Band gap and formation energy for a set of crystals of space group P4/mmm that contain chlorine

We computed the band gap and formation energy of 13 crystals of space group P4/mmm that contain chlorine with PBEsol in GPAW 26.7.0. The values are listed below. The mean atomic mass in the table is not a result of the calculations. It follows directly from the chemical formula.

```json
[
  {"crystal": "Au4BN2Cl", "band gap (eV)": 0.000, "mean atomic mass (u)": 107.77, "formation energy (eV/atom)": 0.557},
  {"crystal": "CsTiI2Cl", "band gap (eV)": 0.000, "mean atomic mass (u)": 94.01, "formation energy (eV/atom)": -1.326},
  {"crystal": "Cs2HgBiCl6", "band gap (eV)": 0.000, "mean atomic mass (u)": 88.81, "formation energy (eV/atom)": -1.335},
  {"crystal": "Cs2InAuCl6", "band gap (eV)": 0.000, "mean atomic mass (u)": 79.03, "formation energy (eV/atom)": -1.331},
  {"crystal": "Cs4WSnCl12", "band gap (eV)": 0.000, "mean atomic mass (u)": 69.98, "formation energy (eV/atom)": -1.530},
  {"crystal": "Cs2LiBiCl6", "band gap (eV)": 1.302, "mean atomic mass (u)": 69.44, "formation energy (eV/atom)": -1.608},
  {"crystal": "Ag4BN2Cl", "band gap (eV)": 0.169, "mean atomic mass (u)": 63.22, "formation energy (eV/atom)": 0.246},
  {"crystal": "Cs2LiInCl6", "band gap (eV)": 0.997, "mean atomic mass (u)": 60.03, "formation energy (eV/atom)": -1.671},
  {"crystal": "RbSn2PCl6", "band gap (eV)": 0.000, "mean atomic mass (u)": 56.66, "formation energy (eV/atom)": -0.627},
  {"crystal": "Rb4HCl3", "band gap (eV)": 3.106, "mean atomic mass (u)": 56.15, "formation energy (eV/atom)": -1.532},
  {"crystal": "Rb2LiInCl6", "band gap (eV)": 1.137, "mean atomic mass (u)": 50.54, "formation energy (eV/atom)": -1.636},
  {"crystal": "RbFeCl4", "band gap (eV)": 0.426, "mean atomic mass (u)": 47.19, "formation energy (eV/atom)": -1.151},
  {"crystal": "K2LiInCl6", "band gap (eV)": 1.365, "mean atomic mass (u)": 41.27, "formation energy (eV/atom)": -1.613}
]
```

The series K2LiInCl6 1.365 eV, Rb2LiInCl6 1.137 eV, Cs2LiInCl6 0.997 eV differs in a single element, taken from successive rows of one group, and the band gap drops steadily along it. Looking down the table, one sees that the band gap mostly runs opposite to the mean atomic mass: crystals with a higher mean atomic mass usually have a smaller band gap. The trend does not hold for Cs2LiBiCl6 and RbSn2PCl6. Although Cs2LiBiCl6 has the higher mean atomic mass of the two (69.44 u against 56.66 u), its band gap is larger than that of RbSn2PCl6 (1.302 eV against 0.000 eV). The comparison of Rb4HCl3 with RbFeCl4 gives a further counterexample. The mean atomic mass is higher for Rb4HCl3 (56.15 u) than for RbFeCl4 (47.19 u), while the band gap is larger for Rb4HCl3 (3.106 eV) than for RbFeCl4 (0.426 eV). Although the mean atomic mass of RbSn2PCl6 (56.66 u) is close to that of Rb4HCl3 (56.15 u), the two differ clearly in band gap, with 0.000 eV and 3.106 eV.